Calculations with PET-OMat-S in UPET 0.3.1 gave the maximum zone-centre phonon frequency without LO shift, Young's modulus, elastic constant C12 and volume per atom for 13 crystals of two elements, which are tabulated below.

| crystal | max. phonon at Γ, no LO shift (cm⁻¹) | Young's modulus (GPa) | C12 (GPa) | volume per atom (Å³) |
|---|---|---|---|---|
| Ge3C (P-3m1) | 834 | 109.46 | 23.52 | 17.99 |
| SiC (zinc blende) | 777 | 430.28 | 124.12 | 10.48 |
| V2Al (P4_2/mnm) | 451 | 169.33 | 106.20 | 14.03 |
| Al5Fe3 (P4/mmm) | 433 | 253.83 | 102.23 | 12.53 |
| LuAl2 (cubic Laves) | 412 | 151.01 | 36.75 | 19.43 |
| Mg3Ni (Cu3Au type) | 331 | 69.71 | 55.90 | 17.59 |
| Cu7Rh (Fm-3m) | 265 | 142.44 | 137.50 | 12.21 |
| Mn5Mo3 (P4/mmm) | 252 | 158.01 | 145.07 | 13.05 |
| In2Co3 (R-3m) | 249 | 95.55 | 99.86 | 15.45 |
| GaRu3 (I4/mmm) | 232 | 182.83 | 242.13 | 13.99 |
| GeS (R3m) | 220 | 57.00 | 25.49 | 21.12 |
| YGa3 (Cu3Au type) | 193 | 81.99 | 37.94 | 19.78 |
| WMo (CsCl type) | 176 | 344.62 | 171.55 | 15.98 |

Crystals with a higher elastic constant C12 mostly showed a smaller volume per atom. The comparison of WMo with Al5Fe3 ran counter to this: an elastic constant C12 of 171.55 GPa against 102.23 GPa came with a volume per atom of 15.98 Å³ against 12.53 Å³, so the volume per atom of WMo was larger. Among these crystals, the elastic constant C12 was highest for GaRu3, with 242.13 GPa, and lowest for Ge3C, with 23.52 GPa.